## Band gap and electron affinity for sheets that contain tellurium

I calculated the band gap and electron affinity for 6 sheets that contain tellurium with HSEsol, using VASP 6.6.1, and list the results below. Before these calculations, I relaxed all structures with rev-vdW-DF2.

| crystal | form | band gap (eV) | electron affinity (eV) |
|---|---|---|---|
| MoTe2 | turned 180°, Te over Mo | 1.4 | 3.84 |
| GeBi2Te4 | single layer | 1.3 | 4.25 |
| Mo2Te3Se | 2 layers | 1.3 | 3.67 |
| PbSb2Te4 | single layer | 1.1 | 4.37 |
| GeSnSb4Te8 | single layer | 0.8 | 4.25 |
| SnSb2Te4 | 2 layers | 0.5 | 4.44 |

Where the band gap is larger, the electron affinity tends to be smaller. The tendency does not hold for MoTe2 and Mo2Te3Se. Although MoTe2 has the larger band gap, 1.4 eV compared with 1.3 eV, its electron affinity of 3.84 eV is larger than the 3.67 eV of Mo2Te3Se. Among the 3 entries that contain antimony, the band gap averages 0.8 eV. The remaining crystals average 1.3 eV. The band gap is largest for MoTe2 and smallest for SnSb2Te4.